The table below holds the substitution energy and gap between filled and empty levels of 9 ruthenium-doped crystals. All values were calculated with PBEsol in VASP.

| crystal | crystal structure | defect | substitution energy (eV) | gap between filled and empty levels (eV) |
|---|---|---|---|---|
| SrTiO3 | I4/mcm | Ru-doped, cell of 40 atoms | 9.54 | 0.24 |
| TaNbO5 | Pmc2_1 | Ru-doped, cell of 28 atoms | 8.18 | 0.07 |
| WMoO4 | – | Ru-doped, sheet, cell of 36 atoms | 4.78 | 0.25 |
| MgMn4O6 | P-1 | Ru-doped, cell of 33 atoms | 2.56 | 0.31 |
| Cu2ZnSnSe4 | I-4 | Ru-doped, cell of 32 atoms | 1.75 | 0.03 |
| GaInP2 | Cm | Ru-doped, cell of 32 atoms | 1.68 | 0.00 |
| Co4Si3Ge | R3 | Ru-doped, cell of 32 atoms | 0.30 | 0.00 |
| Co3IrSi3Ge | R3 | Ru-doped, cell of 32 atoms | -0.01 | 0.00 |
| SrCaOsH6 | F-43m | Ru-doped, cell of 36 atoms | -0.13 | 2.35 |

The values of substitution energy and gap between filled and empty levels in the table appear unrelated. Averaged over the 4 crystals that contain oxygen, the substitution energy is 6.26 eV, against 0.72 eV for the rest. No crystal in the table exceeds the substitution energy of Ru-doped SrTiO3 (9.54 eV), and none falls below that of Ru-doped SrCaOsH6 (-0.13 eV).

The defects are neutral, and their energies refer to atoms exchanged with the pure elements.